For 9 crystals of space group Pm, I ran SevenNet-l3i5 calculations in SevenNet 0.13.0 and collected the mean nearest-neighbour distance and maximum zone-centre phonon frequency without LO shift in the table below.

```
crystal      mean nearest-neighbour distance (Å)  max. phonon at Γ, no LO shift (cm⁻¹)
Ba2SrTi3O9                                  2.06                                765.36
MgHg3O4                                     2.14                                468.63
La2LuYO6                                    2.28                                539.39
Zn2Cd2Se3S                                  2.48                                270.27
PdPt3Si2Ge2                                 2.50                                360.10
Pd4SiGe3                                    2.50                                304.87
Ta2NbAs2P                                   2.56                                316.76
NbPt4W6Mo                                   2.69                                186.90
Cd3HgPd3Sn                                  2.81                                161.97
```

There is a tendency for the maximum zone-centre phonon frequency without LO shift to be lower where the mean nearest-neighbour distance is larger. Ta2NbAs2P and Zn2Cd2Se3S go against this: the mean nearest-neighbour distance of Ta2NbAs2P is larger (2.56 Å against 2.48 Å), yet its maximum zone-centre phonon frequency without LO shift is higher (316.76 cm⁻¹ against 270.27 cm⁻¹). Ba2SrTi3O9 has the highest maximum zone-centre phonon frequency without LO shift in the table at 765.36 cm⁻¹, and Cd3HgPd3Sn the lowest maximum zone-centre phonon frequency without LO shift at 161.97 cm⁻¹.